Calculations with PBEsol in VASP gave the band gap, ionisation energy and electron affinity of 6 single layers that contain oxygen, which are listed in the table. The crystal structures had been relaxed with PBE before these calculations.

```
crystal,band gap (eV),ionisation energy (eV),electron affinity (eV)
MnPO3,1.326,6.8,5.4
WMoO4,1.059,6.6,5.5
V2Sn3O8,2.166,5.7,3.5
SnPbO2,2.392,4.6,2.2
Sn2Pb2SO3,1.849,4.5,2.6
Sn2Pb2S3O,1.725,4.3,2.6
```

A larger electron affinity tended to go with a higher ionisation energy in this table. Sn2Pb2S3O and SnPbO2 did not fit this. The electron affinity of Sn2Pb2S3O was larger (2.6 eV against 2.2 eV), but its ionisation energy, 4.3 eV, was lower than the 4.6 eV of SnPbO2.